# Results for films with (101) faces: minimum direct gap and mean nearest-neighbour distance

The table below gives the minimum direct gap and mean nearest-neighbour distance of 11 films with (101) faces, all calculated with PBEsol in VASP 6.6.1.

| crystal | crystal structure | film | minimum direct gap (eV) | mean nearest-neighbour distance (Å) |
|---|---|---|---|---|
| PtS(101) | P4_2/mmc | 12.1 Å | 0.55 | 2.27 |
| TlS(101) | I4/mcm | 10.2 Å | 1.06 | 2.60 |
| ZnIn2Se4(101) | I-42m | 10.2 Å | 1.08 | 2.47 |
| NaInTe2(101) | I4/mcm | 5.4 Å | 1.51 | 2.89 |
| Bi2SeO2(101) | I4/mmm | 3.7 Å | 1.97 | 2.28 |
| TeO2(101) | P4_32_12 | 8.1 Å | 2.29 | 1.91 |
| Sc2BiSeBrO3(101) | – | 7 Å, Se at the surface | 2.93 | 2.13 |
| TiO2(101) | I4_1/amd | 10.5 Å | 2.96 | 1.86 |
| ZrGeO4(101) | I4_1/a | 8.8 Å | 3.37 | 1.82 |
| NaReO4(101) | I4_1/a | 9.8 Å | 3.71 | 1.86 |
| HfO2(101) | P4_2/nmc | 11.7 Å | 4.34 | 2.06 |

The table suggests that the mean nearest-neighbour distance tends to be smaller in crystals whose minimum direct gap is larger, at least as a rule. There are exceptions, such as NaInTe2(101) compared with PtS(101). The minimum direct gap is larger for NaInTe2(101), at 1.51 eV rather than 0.55 eV, and yet the mean nearest-neighbour distance is larger, at 2.89 Å rather than 2.27 Å.

Likewise, HfO2(101) has a minimum direct gap of 4.34 eV and TiO2(101) one of 2.96 eV, so the minimum direct gap of HfO2(101) is larger. Even so, the mean nearest-neighbour distance of HfO2(101) (2.06 Å) is larger than that of TiO2(101) (1.86 Å). Of all the crystals here, HfO2(101) has the largest minimum direct gap (4.34 eV) and PtS(101) the smallest (0.55 eV).